For 18 crystals that contain lead, the band gap, density and mean nearest-neighbour distance were calculated at the TPSS level using VASP. The results are collected in the following table. Note on the columns: the mean atomic mass is obtained from the formula, not from the calculations.

```json
[
  {"crystal": "CdPbS2 (R-3m)", "band gap (eV)": 1.0, "density (g/cm³)": 6.79, "mean nearest-neighbour distance (Å)": 2.8171, "mean atomic mass (u)": 96},
  {"crystal": "CaTi2PbO6 (I-42m)", "band gap (eV)": 1.9, "density (g/cm³)": 6.17, "mean nearest-neighbour distance (Å)": 2.0812, "mean atomic mass (u)": 44},
  {"crystal": "ScPb2BiO6 (Amm2)", "band gap (eV)": 0.0, "density (g/cm³)": 8.54, "mean nearest-neighbour distance (Å)": 2.1424, "mean atomic mass (u)": 76},
  {"crystal": "SnPbTe2 (P4/mmm)", "band gap (eV)": 0.2, "density (g/cm³)": 7.14, "mean nearest-neighbour distance (Å)": 3.2335, "mean atomic mass (u)": 145},
  {"crystal": "Pb2Se3S (Fmm2)", "band gap (eV)": 0.0, "density (g/cm³)": 7.21, "mean nearest-neighbour distance (Å)": 2.6008, "mean atomic mass (u)": 114},
  {"crystal": "CaPbBi2 (P4/mmm)", "band gap (eV)": 0.0, "density (g/cm³)": 9.03, "mean nearest-neighbour distance (Å)": 3.4654, "mean atomic mass (u)": 166},
  {"crystal": "BaPbAsI (Pmm2)", "band gap (eV)": 0.2, "density (g/cm³)": 4.40, "mean nearest-neighbour distance (Å)": 3.0657, "mean atomic mass (u)": 137},
  {"crystal": "HgPb4S5 (I-4m2)", "band gap (eV)": 1.1, "density (g/cm³)": 5.70, "mean nearest-neighbour distance (Å)": 2.8022, "mean atomic mass (u)": 119},
  {"crystal": "PbTe (rock salt)", "band gap (eV)": 0.9, "density (g/cm³)": 7.97, "mean nearest-neighbour distance (Å)": 3.2670, "mean atomic mass (u)": 167},
  {"crystal": "SiGe2Pb (P-4m2)", "band gap (eV)": 0.0, "density (g/cm³)": 5.89, "mean nearest-neighbour distance (Å)": 2.5388, "mean atomic mass (u)": 95},
  {"crystal": "BaPbAsBr (Pmm2)", "band gap (eV)": 0.3, "density (g/cm³)": 4.30, "mean nearest-neighbour distance (Å)": 2.9880, "mean atomic mass (u)": 125},
  {"crystal": "TiPbSe3 (cubic perovskite)", "band gap (eV)": 0.0, "density (g/cm³)": 6.59, "mean nearest-neighbour distance (Å)": 2.6991, "mean atomic mass (u)": 98},
  {"crystal": "MgIn2Pb (P6_3/mmc)", "band gap (eV)": 0.0, "density (g/cm³)": 6.65, "mean nearest-neighbour distance (Å)": 3.1200, "mean atomic mass (u)": 115},
  {"crystal": "BeCdSnPbAs4 (I-4)", "band gap (eV)": 0.0, "density (g/cm³)": 5.90, "mean nearest-neighbour distance (Å)": 2.4331, "mean atomic mass (u)": 93},
  {"crystal": "PbSeS (Ima2)", "band gap (eV)": 0.0, "density (g/cm³)": 6.95, "mean nearest-neighbour distance (Å)": 2.5301, "mean atomic mass (u)": 106},
  {"crystal": "Ca2TiPbO6 (P4/mmm)", "band gap (eV)": 0.6, "density (g/cm³)": 5.30, "mean nearest-neighbour distance (Å)": 2.1334, "mean atomic mass (u)": 43},
  {"crystal": "BeCdPb2As4 (I-42m)", "band gap (eV)": 0.0, "density (g/cm³)": 6.40, "mean nearest-neighbour distance (Å)": 2.4469, "mean atomic mass (u)": 104},
  {"crystal": "TiPbS3 (cubic perovskite)", "band gap (eV)": 0.0, "density (g/cm³)": 5.45, "mean nearest-neighbour distance (Å)": 2.5710, "mean atomic mass (u)": 70}
]
```

The mean nearest-neighbour distance is largest for CaPbBi2 and smallest for CaTi2PbO6, at 3.4654 Å and 2.0812 Å respectively. The mean nearest-neighbour distance and the mean atomic mass tend to rise together: where the mean nearest-neighbour distance is larger, the mean atomic mass is usually higher too. The trend does not hold for every pair. CdPbS2 has the larger mean nearest-neighbour distance (2.8171 Å against 2.6008 Å), yet its mean atomic mass is lower than that of Pb2Se3S (96 u against 114 u).